Crystals of space group I-4: elastic constant C33 and volume per atom

Listed below are the elastic constant C33 and volume per atom of 17 crystals of space group I-4. The numbers come from calculations with PET-MAD-S 1.6 as the method and UPET 0.3.1 as the code. The mean atomic mass is given for reference and is obtained from the formula alone.

| crystal | mean atomic mass (u) | C33 (GPa) | volume per atom (Å³) |
|---|---|---|---|
| Sc2TaVO8 | 37 | 236.7 | 10.710 |
| YInAg2H8 | 36 | 84.0 | 10.949 |
| Ge5SnN8 | 42 | 248.6 | 11.877 |
| BaCdW2O8 | 62 | 102.6 | 14.531 |
| MgGePb2N4 | 71 | 91.9 | 15.272 |
| AlGaAg2S4 | 55 | 72.0 | 21.401 |
| ZnGeSn2P4 | 62 | 37.3 | 23.292 |
| InCuSn2P4 | 67 | 95.7 | 23.443 |
| TlCuSn2P4 | 79 | 94.8 | 23.821 |
| AlGaAg2Se4 | 79 | 62.6 | 24.733 |
| MgCd4S5 | 63 | 72.0 | 24.769 |
| Li2GePbSe4 | 76 | 40.4 | 27.899 |
| MgHfCu2Te4 | 105 | 54.9 | 29.782 |
| K2HgSiSe4 | 78 | 22.7 | 30.097 |
| MgAg2GeTe4 | 103 | 50.1 | 31.921 |
| CdGePbSe4 | 101 | 17.1 | 31.972 |
| AlInCdTe4 | 109 | 40.9 | 34.299 |

- In most pairs of crystals, the one with the larger volume per atom has the lower elastic constant C33.
- The volume per atom of MgCd4S5 is larger than that of ZnGeSn2P4, 24.769 Å³ compared with 23.292 Å³, and still its elastic constant C33 is higher: 72.0 GPa for MgCd4S5, 37.3 GPa for ZnGeSn2P4.
- A mean elastic constant C33 of 35.7 GPa is found for the 4 crystals that contain selenium, compared with 98.6 GPa for all others.